# Table: band gaps of crystals of space group I-4m2 that contain germanium

For 11 crystals of space group I-4m2 that contain germanium, the band gaps were calculated with r2SCAN using GPAW, and the results are collected in the table below. Each crystal structure was first relaxed with PBEsol, and the calculations were then performed on the relaxed structures. The mean atomic mass needs no calculation, since it follows from the formula alone.

| crystal | band gap (eV) | mean atomic mass (u) |
|---|---|---|
| YTaSiGeO8 | 3.986 | 41.5 |
| ZrGeO4 | 3.606 | 38.0 |
| LaTaGe2O8 | 3.604 | 49.4 |
| TiGeO4 | 2.935 | 30.7 |
| Si5Ge | 0.725 | 35.5 |
| Sc2GeS4 | 0.343 | 41.5 |
| Sc2GeTe2Se2 | 0.264 | 82.2 |
| Si3GeC2 | 0.000 | 30.2 |
| GeSb2S4 | 0.000 | 63.5 |
| Ge5Sn | 0.000 | 80.3 |
| Cu4SiGeO8 | 0.000 | 34.5 |

The mean band gap is 2.826 eV among the 5 crystals that contain oxygen and 0.222 eV among the remainder. In this table there is no clear relation between the band gap and the mean atomic mass.